Table of band gap, formation energy and lattice parameter a for crystals with the half-Heusler structure

None of the numbers below were measured. The band gap, formation energy and lattice parameter a of these 7 crystals with the half-Heusler structure were calculated with r2SCAN+rVV10 in the unnamed plane-wave code. The mean atomic mass is simply worked out from the formula, not calculated like the other properties.

```
crystal	band gap (eV)	formation energy (eV/atom)	a (Å)	mean atomic mass (u)
NiSnSb	0.0	-0.07	6.2797	99.7
ZnNiSb	0.0	-0.24	5.8575	81.9
InNiSb	0.0	-0.19	6.1892	98.4
MgNiSb	0.0	-0.43	6.0129	68.3
HfNiGe	0.7	-0.81	5.8008	103.3
NbFeSb	0.7	-0.27	5.9082	90.2
TiNiGe	0.8	-0.76	5.6034	59.7
```

There is a clear tendency here for a larger lattice parameter a to come with a higher formation energy. Not every crystal fits. MgNiSb has a lattice parameter a of 6.0129 Å and ZnNiSb one of 5.8575 Å, so the lattice parameter a of MgNiSb is larger. Yet the formation energy of MgNiSb is lower: -0.43 eV/atom against -0.24 eV/atom. NiSnSb has the largest lattice parameter a in the table, at 6.2797 Å, and TiNiGe the smallest, at 5.6034 Å.